We calculated the defect formation energy, density of states near the Fermi level and maximum shift of a host atom of 10 point defects in crystals that contain scandium with r2SCAN, running the calculations in VASP. The table gathers the results.

| crystal | crystal structure | defect | defect formation energy (eV) | DOS within 0.4 eV of the Fermi level (states/eV per atom) | max. shift of a host atom (Å) |
|---|---|---|---|---|---|
| MgSc7 | P-6m2 | H interstitial, cell of 25 atoms | −0.834 | 1.605 | 0.02 |
| ScAs | rock salt | As vacancy, cell of 31 atoms | 0.235 | 0.215 | 0.06 |
| ScAg | CsCl type | Ag vacancy, cell of 31 atoms | 0.914 | 0.855 | 0.06 |
| ScZn | CsCl type | Zn-on-Sc antisite, cell of 32 atoms | 1.735 | 0.714 | 0.07 |
| Sc2CO | R-3m | C vacancy, cell of 27 atoms | 1.566 | 0.182 | 0.10 |
| Sc4Ir7Si6 | Im-3m | Ir vacancy (6-fold site), cell of 33 atoms | 5.765 | 0.440 | 0.10 |
| ScTaC2 | Pmmn | C vacancy (next to 4 Sc and 2 Ta), cell of 31 atoms | 0.857 | 0.187 | 0.14 |
| CaScPt4 | F-43m | Pt-on-Sc antisite, cell of 24 atoms | 2.476 | 0.622 | 0.21 |
| Mg2Sc | P6_3/mmc | Ar interstitial, cell of 25 atoms | 4.767 | 0.861 | 0.37 |
| YSc3B8 | P6/mmm | C interstitial, cell of 25 atoms | 2.451 | 0.266 | 0.43 |

Scanning the maximum shift of a host atom column, you will find the largest value for the C interstitial in YSc3B8, at 0.43 Å, and the smallest for the H interstitial in MgSc7, at 0.02 Å. In this table, defect formation energy and maximum shift of a host atom tend to move in the same direction, with a higher defect formation energy in most cases pairing with a larger maximum shift of a host atom.

The Zn-on-Sc antisite in ScZn and the C vacancy in ScTaC2 run against this tendency. The Zn-on-Sc antisite in ScZn has the higher defect formation energy of the two (1.735 eV and 0.857 eV), while its maximum shift of a host atom is smaller (0.07 Å and 0.14 Å). We can also point to the Ir vacancy in Sc4Ir7Si6 and the C interstitial in YSc3B8 as an exception. The values of defect formation energy are 5.765 eV and 2.451 eV, so the Ir vacancy in Sc4Ir7Si6 has the higher defect formation energy. Its maximum shift of a host atom, though, is smaller than that of the C interstitial in YSc3B8, with 0.10 Å against 0.43 Å. For the Pt-on-Sc antisite in CaScPt4, the defect formation energy is 2.476 eV and the maximum shift of a host atom is 0.21 Å. For the C interstitial in YSc3B8, the defect formation energy is 2.451 eV, close to that of the Pt-on-Sc antisite in CaScPt4, but the maximum shift of a host atom is 0.43 Å.